Maximum atomic spin moment, density of states near the Fermi level and degree of spin polarisation near the Fermi level for a set of crystals of two elements

This table gives the maximum atomic spin moment, density of states near the Fermi level and degree of spin polarisation near the Fermi level of 11 crystals of two elements. The figures were calculated, using PBEsol within VASP. Structural relaxation was carried out earlier with PBE and not repeated for these calculations.

| crystal | max. spin moment of an atom (μB) | DOS within 0.2 eV of the Fermi level (states/eV per atom) | degree of spin polarisation (%) |
|---|---|---|---|
| Cr2Te3 (R-3) | 3.15 | 0.31 | 82 |
| VPt3 (Cu3Au type) | 1.43 | 1.13 | 75 |
| ZnNi4 (R-3m) | 0.58 | 1.46 | 63 |
| Ni3Pt2 (I4/mmm) | 0.71 | 1.66 | 61 |
| Fe4Ni (R-3m) | 2.54 | 1.07 | 60 |
| Ni3Sn (R-3m) | 0.64 | 1.45 | 59 |
| Fe3Ge (P6_3/mmc) | 2.17 | 0.68 | 31 |
| Co2Ru3 (P-3m1) | 0.88 | 1.47 | 30 |
| TaCo2 (cubic Laves) | 0.37 | 1.43 | 23 |
| Fe7Ni (C2/m) | 2.53 | 0.88 | 7 |
| Co2Ir (C2/c) | 1.54 | 1.34 | 0 |

The density of states near the Fermi level and the maximum atomic spin moment tend to move in opposite directions: a higher density of states near the Fermi level mostly goes with a smaller maximum atomic spin moment. One case running against this is Ni3Pt2, whose density of states near the Fermi level (1.66 states/eV per atom) exceeds that of TaCo2 (1.43 states/eV per atom) while its maximum atomic spin moment (0.71 μB) is larger than that of TaCo2 (0.37 μB). Compare also Fe4Ni with Fe3Ge. Of the two, Fe4Ni has the higher density of states near the Fermi level, 1.07 states/eV per atom as opposed to 0.68 states/eV per atom, and yet the larger maximum atomic spin moment, 2.54 μB as opposed to 2.17 μB. The 3 crystals that contain iron have a mean density of states near the Fermi level of 0.88 states/eV per atom, the others a mean of 1.28 states/eV per atom.